For 7 crystals that contain iodine, the table gives the shear modulus, density and elastic constant C44 that SIESTA 5.4.2 yields at the AM05 level.

```
crystal             shear modulus (GPa)  density (g/cm³)  C44 (GPa)
RbIO4 (F-43m)                       3.1             3.02       4.14
KBaI2Br (P4/mmm)                    4.8             3.07       1.28
KI (rock salt)                      5.7             3.04       3.71
CsI (CsCl type)                     7.3             4.48       6.06
Rb2Au6P2IBr (P3m1)                  8.7             7.38      10.96
CsPbIF2 (P4/mmm)                   11.8             5.16       3.75
KGeI2Br (P4/mmm)                   11.8             3.90       7.81
```

A higher density tends to go with a higher shear modulus in this set. One exception involves Rb2Au6P2IBr and KGeI2Br. The density of Rb2Au6P2IBr is higher (7.38 g/cm³ against 3.90 g/cm³), but its shear modulus is lower (8.7 GPa against 11.8 GPa). The density ranges from 3.02 g/cm³ for RbIO4 to 7.38 g/cm³ for Rb2Au6P2IBr. For the 3 crystals that contain potassium, the mean density is 3.34 g/cm³, while the remaining crystals average 5.01 g/cm³.